Calculated maximum zone-centre phonon frequency without LO shift and volume per atom of crystals that contain silver

Here I collect 8 crystals that contain silver together with their maximum zone-centre phonon frequency without LO shift and volume per atom. All values come from my own PBEsol calculations in the unnamed code.

| crystal | structure | max. phonon at Γ, no LO shift (cm⁻¹) | volume per atom (Å³) |
|---|---|---|---|
| AlAgO2 | P6_3/mmc | 782.15 | 10.957 |
| AlAgS2 | P6_3/mmc | 490.33 | 19.275 |
| AgP2 | P2_1/c | 468.16 | 18.261 |
| AlAgSe2 | P6_3/mmc | 388.13 | 22.752 |
| TlAgS | Pnma | 276.83 | 22.971 |
| InAg5 | P-62m | 169.85 | 17.327 |
| TlAgSe | Pnma | 161.22 | 23.391 |
| Ag2O | antifluorite | 108.75 | 15.074 |

In this set, the maximum zone-centre phonon frequency without LO shift and the volume per atom appear to vary independently of each other.